Comparison of crystals that contain oxygen by minimum direct gap and mean nearest-neighbour distance

The table lists minimum direct gap and mean nearest-neighbour distance for 8 crystals that contain oxygen, calculated with r2SCAN in the unnamed code. Mean atomic masses come from the chemical formulas, not from the calculations.

| crystal | minimum direct gap (eV) | mean nearest-neighbour distance (Å) | mean atomic mass (u) |
|---|---|---|---|
| CaHfO3 (cubic perovskite) | 4.54 | 2.210 | 53 |
| La5YO9 (Cm) | 4.35 | 2.367 | 62 |
| MgZrO3 (Imma) | 3.67 | 2.040 | 33 |
| ZrHfSn2O6 (P4/mmm) | 2.12 | 2.234 | 60 |
| Zr3TiO8 (Pm-3m) | 2.04 | 2.148 | 37 |
| Hf3TiO8 (P4/mmm) | 1.79 | 2.158 | 59 |
| TaNbO5 (I4mm) | 1.76 | 1.904 | 51 |
| Li2NbVO6 (P4/m) | 1.23 | 1.968 | 25 |

The mean nearest-neighbour distance ranges from 1.904 Å for TaNbO5 to 2.367 Å for La5YO9. Crystals with a higher mean atomic mass tend to have a larger mean nearest-neighbour distance as well. Not every pair follows the rule. The mean atomic mass of TaNbO5 is higher than that of MgZrO3, 51 u against 33 u, yet its mean nearest-neighbour distance, 1.904 Å, is smaller than that of MgZrO3, 2.040 Å.